VASP 6.6.1 was used with rev-vdW-DF2 to calculate effective hole mass, effective electron mass and minimum direct gap. The calculations cover 10 crystals of space group P-6m2. The table below gives the results. The column for mean atomic mass does not come from the calculations. It is derived from the formula of each crystal.

```
crystal,hole mass (mₑ),mean atomic mass (u),electron mass (mₑ),minimum direct gap (eV)
Ge3SnCl8,2.30,51.7,1.42,2.27
CrWSe4,1.40,92.0,1.42,0.44
Ge3SnBr8,1.71,81.3,1.10,2.21
Mo2Te3Se,1.47,108.9,0.67,0.60
MoSeS,0.85,69.0,0.64,0.83
WMoSe4,0.94,99.3,0.53,1.29
WSeS,0.77,98.3,0.45,0.94
SiSnC2,0.59,42.7,0.32,0.69
GaBP2,0.65,35.6,0.25,0.97
Al2B2AsN3,0.16,24.1,0.16,0.63
```

In this table, a larger effective hole mass tends to go with a larger effective electron mass. The tendency has exceptions. The tendency does not hold for every pair. For Ge3SnBr8, the effective hole mass is larger than for CrWSe4 (1.71 mₑ and 1.40 mₑ), but the effective electron mass is smaller (1.10 mₑ and 1.42 mₑ). The effective hole mass is largest for Ge3SnCl8 (2.30 mₑ) and smallest for Al2B2AsN3 (0.16 mₑ). Of the crystals in the table, 3 contain tin. Their mean effective hole mass is 1.53 mₑ. For the rest the mean is 0.89 mₑ.